Using SevenNet with SevenNet-l3i5, I calculated the Debye temperature and mean nearest-neighbour distance of 16 crystals of four elements, and these are the values.

| crystal | structure | elastic Debye temperature (K) | mean nearest-neighbour distance (Å) |
|---|---|---|---|
| LiSiBS4 | I-4 | 417.35 | 2.05 |
| Hf2NbMoN4 | I-4m2 | 374.10 | 2.21 |
| SiGe2SnO8 | Pmmm | 705.21 | 1.89 |
| Mg2Al3GaO8 | R-3m | 734.31 | 1.95 |
| HfTiNb2C4 | C2/m | 656.50 | 2.22 |
| ZrTaSiC | R3m | 412.04 | 2.36 |
| Zn4TeSeS2 | P3m1 | 230.80 | 2.42 |
| NaLaTiO4 | I4mm | 475.05 | 2.07 |
| Zn2Fe3Co3C2 | P4mm | 395.87 | 2.01 |
| SrZnAlSi2 | P3m1 | 287.30 | 2.65 |
| Hf2TiNbO8 | Cm | 358.58 | 2.03 |
| YCd4PO4 | P4/mmm | 286.13 | 2.35 |
| Th4As3PTe4 | I-42m | 182.03 | 3.07 |
| TaPb2BiS6 | C2/m | 159.51 | 2.57 |
| Mg3Cd3Cu2O8 | Pmm2 | 390.35 | 2.09 |
| MgZn4CdO6 | Cm | 368.21 | 2.01 |

Mg2Al3GaO8 has the highest Debye temperature in the table (734.31 K), and TaPb2BiS6 has the lowest Debye temperature (159.51 K). As a tendency, the crystals whose Debye temperature is higher have a smaller mean nearest-neighbour distance. This does not hold for HfTiNb2C4 and MgZn4CdO6. With 656.50 K against 368.21 K, HfTiNb2C4 has the higher Debye temperature, yet its mean nearest-neighbour distance is larger: 2.22 Å against 2.01 Å. Averaged over the 3 crystals that contain sulfur, the Debye temperature is 269.22 K, against 432.74 K for the rest.